Distance to the site's neighbours and substitution energy for point defects in crystals that contain sulfur: calculated values

The table below lists distance to the site's neighbours and substitution energy for 8 point defects in crystals that contain sulfur, all calculated with MACE-MPA-0 in MACE.

<table>
<tr><th>crystal</th><th>crystal structure</th><th>defect</th><th>mean distance to neighbours (Å)</th><th>substitution energy (eV)</th></tr>
<tr><td>Zr2HfSnS2O6</td><td>Fmm2</td><td>Ti-doped, cell of 24 atoms</td><td>1.908</td><td>1.037</td></tr>
<tr><td>Zn2CdS3</td><td>P3m1</td><td>Cu-doped, cell of 24 atoms</td><td>2.304</td><td>0.858</td></tr>
<tr><td>CuAsS</td><td>Pnma</td><td>Fe-doped, cell of 24 atoms</td><td>2.330</td><td>0.643</td></tr>
<tr><td>Sc2CdS4</td><td>spinel</td><td>Cu-doped, cell of 28 atoms</td><td>2.392</td><td>0.875</td></tr>
<tr><td>Ti2CuS4</td><td>spinel</td><td>Pt-doped, cell of 28 atoms</td><td>2.440</td><td>3.155</td></tr>
<tr><td>Cr2HgS4</td><td>spinel</td><td>In-doped, cell of 28 atoms</td><td>2.510</td><td>-0.736</td></tr>
<tr><td>ScTlS2</td><td>P6_3/mmc</td><td>Cd-doped, +1% biaxial strain in the (0001) plane, cell of 32 atoms</td><td>2.699</td><td>4.105</td></tr>
<tr><td>ZrSO</td><td>P2_13</td><td>Cl-doped, cell of 24 atoms</td><td>2.927</td><td>-0.148</td></tr>
</table>

The distance to the site's neighbours and the substitution energy appear to vary independently across this table. A note on conventions: the defects are neutral, and atoms are exchanged with the pure elements.